For 11 crystals of two elements I calculated the longitudinal speed of sound, shear modulus, density and bulk modulus with SevenNet-0 in SevenNet. The results are in the table that follows.

| crystal | structure | longitudinal speed of sound (km/s) | shear modulus (GPa) | density (g/cm³) | bulk modulus (GPa) |
|---|---|---|---|---|---|
| MgSn3 | Cmmm | 2.7 | 3 | 6.0 | 41 |
| Fe5Ni3 | C222 | 4.7 | 41 | 8.3 | 127 |
| Al2Pt | antifluorite | 4.5 | 28 | 7.9 | 125 |
| RbCl | rock salt | 2.9 | 7 | 2.7 | 12 |
| TaPt4 | I4/m | 3.9 | 41 | 20.0 | 247 |
| FeSb3 | Im-3 | 3.8 | 20 | 7.3 | 79 |
| InN | rock salt | 5.6 | 68 | 8.2 | 164 |
| CdO | wurtzite | 4.2 | 18 | 6.3 | 87 |
| Ta3Sb | Pm-3n | 4.7 | 79 | 14.8 | 219 |
| Al5Ag2 | R-3m | 4.8 | 21 | 4.9 | 86 |
| MnIr | P4/mmm | 4.5 | 83 | 15.8 | 214 |

Of all entries, TaPt4 shows the highest density (20.0 g/cm³), while RbCl shows the lowest density (2.7 g/cm³). Crystals with a higher density tend to have a higher bulk modulus as well, though not in every case. Not every crystal fits. Compared with Al5Ag2, MgSn3 has a higher density (6.0 g/cm³ versus 4.9 g/cm³) but a lower bulk modulus (41 GPa versus 86 GPa).